The table below lists the ionisation energy and minimum direct gap of 7 films with (010) faces, calculated at the BLYP level with SIESTA. Structural relaxation preceded these calculations and was done with r2SCAN.

\begin{tabular}{lrrrr}
\hline
crystal & crystal structure & film & ionisation energy (eV) & minimum direct gap (eV) \\
\hline
Ta2O5(010) & Cmmm & 6.5 Å & 5.1 & 2.93 \\
NaNO2(010) & Imm2 & 5.4 Å & 6.0 & 2.57 \\
TiO2(010) & Pbca & 9.2 Å & 7.6 & 2.57 \\
TaInO4(010) & P2/c & 11.6 Å & 6.7 & 3.20 \\
BiSI(010) & Pnma & 6.3 Å & 5.1 & 1.48 \\
Au2O3(010) & Fdd2 & 12.8 Å & 6.4 & 0.32 \\
In2O3(010) & Pbcn & 5.5 Å & 6.0 & 0.66 \\
\hline
\end{tabular}

Within this table, the ionisation energy and the minimum direct gap show no clear relation to each other.